## The density and volume per atom of crystals of space group P-3m1 that contain cadmium

This table gives calculated density and volume per atom for 9 crystals of space group P-3m1 that contain cadmium. The method is PBEsol, and the program is VASP. Mean atomic masses are given by the formula of each crystal and are not results of the calculations.

| crystal | density (g/cm³) | mean atomic mass (u) | volume per atom (Å³) |
|---|---|---|---|
| Lu2YCd3 | 8.9 | 129.3 | 24.1 |
| Cd3SO2 | 7.3 | 66.9 | 15.1 |
| LaY2Cd3 | 6.8 | 109.0 | 26.4 |
| Cd3Se2S | 6.8 | 87.9 | 21.5 |
| BaCd2P2 | 5.7 | 84.8 | 24.8 |
| SrCd2P2 | 5.4 | 74.9 | 23.2 |
| MgCd2P2 | 5.1 | 62.2 | 20.1 |
| CaCd2P2 | 5.0 | 65.4 | 21.7 |
| ZnCdC2N4 | 4.5 | 32.2 | 11.8 |

There is a tendency for the mean atomic mass to be higher in crystals whose volume per atom is larger. Compare SrCd2P2 with Cd3Se2S: a larger volume per atom for SrCd2P2 (23.2 Å³ against 21.5 Å³) comes with a lower mean atomic mass (74.9 u against 87.9 u). The largest volume per atom belongs to LaY2Cd3 (26.4 Å³), the smallest volume per atom to ZnCdC2N4 (11.8 Å³). The volume per atom grows step by step along MgCd2P2 20.1 Å³, CaCd2P2 21.7 Å³, SrCd2P2 23.2 Å³, BaCd2P2 24.8 Å³, where a single element moves down its group.